For this screening we calculated the ionisation energy and band gap of 6 films that contain gallium using RPBE as implemented in GPAW 26.7.0, and the results are collected in the table. The crystal structures were relaxed beforehand with LDA.

| crystal | crystal structure | film | ionisation energy (eV) | band gap (eV) |
|---|---|---|---|---|
| AlGa3O6(100) | – | 12 Å, Al at the surface | 6.65 | 2.8 |
| Ga2O3(100) | – | 12 Å, Ga at the surface | 6.95 | 2.5 |
| Ga3InO6(100) | – | 12 Å, In at the surface | 6.59 | 2.4 |
| ScAl2GaN4(110) | – | 8 Å, Ga at the surface | 4.72 | 1.4 |
| Ga2Te3(010) | Cc | 14.2 Å | 4.54 | 0.5 |
| GaInAsN(11-20) | R3m | 7.1 Å | 4.40 | 0.2 |

At the top of the range, the ionisation energy of Ga2O3(100) is highest, at 6.95 eV. At the bottom sits GaInAsN(11-20), with 4.40 eV. Crystals with a larger band gap mostly have a higher ionisation energy as well, though the trend is not strict. Compare AlGa3O6(100) with Ga2O3(100): the band gap is larger for AlGa3O6(100) (2.8 eV against 2.5 eV), while the ionisation energy is lower (6.65 eV against 6.95 eV). Splitting the table helps here: crystals that contain oxygen (3 of them) average 6.73 eV in ionisation energy, the remaining ones 4.55 eV.